The density, formation energy and mean nearest-neighbour distance shown in the table for 17 crystals of four elements are not measured but computed, using PBE+D3(BJ) as implemented in VASP 6.6.1. The column for mean atomic mass stands apart from the rest, because it is determined by the formula rather than obtained from the calculations.

```
crystal	structure	density (g/cm³)	formation energy (eV/atom)	mean atomic mass (u)	mean nearest-neighbour distance (Å)
NbW3Te2Se6	Pm	8.939	-0.4980	114	2.57
TaW3TeS7	Cm	8.081	-0.8796	90	2.44
BiSbPI	P3m1	7.028	-0.0888	122	2.93
W3MoTe7Se	Pm	9.329	-0.1489	135	2.72
LiLaSO	P4/nmm	4.749	-2.6166	48	2.38
As2Te2ICl	P3m1	5.501	-0.3151	95	2.82
BeCdH2F2	Cmmm	3.728	-1.1542	27	1.59
GeSnSb4Se8	Cm	5.970	-0.2878	94	2.78
Zr2HfTiTe8	P2/m	7.167	-0.8139	119	2.83
ZrHf2TiCl16	P1	3.302	-1.8677	53	2.35
ZnSiPbS4	R3m	4.583	-0.4372	61	2.41
NbAgP2Se6	C2	5.305	-0.1869	74	2.33
Zr2HfSnSe8	Cm	6.198	-1.0703	93	2.67
Bi5AsTe3Se3	P3m1	8.057	-0.1937	145	2.97
Nb2W2TeSe7	P3m1	8.128	-0.6296	103	2.58
Sn2TeSe2S	Cm	5.837	-0.3073	93	2.71
AlPd3Bi2Br2	I-4m2	8.395	-0.4615	116	2.77
```

On the whole, the mean atomic mass and the mean nearest-neighbour distance rise together: where the mean atomic mass is higher, the mean nearest-neighbour distance is mostly larger too, with some exceptions. NbW3Te2Se6 and GeSnSb4Se8 run against this tendency. NbW3Te2Se6 has the higher mean atomic mass (114 u against 94 u), while its mean nearest-neighbour distance of 2.57 Å is smaller than the 2.78 Å of GeSnSb4Se8. A further exception is W3MoTe7Se: its mean atomic mass of 135 u is higher than the 95 u of As2Te2ICl, yet its mean nearest-neighbour distance, 2.72 Å, is smaller than that of As2Te2ICl, 2.82 Å. The mean nearest-neighbour distance ranges from 1.59 Å for BeCdH2F2 up to 2.97 Å for Bi5AsTe3Se3, so these two crystals mark the smallest and the largest mean nearest-neighbour distance in the table.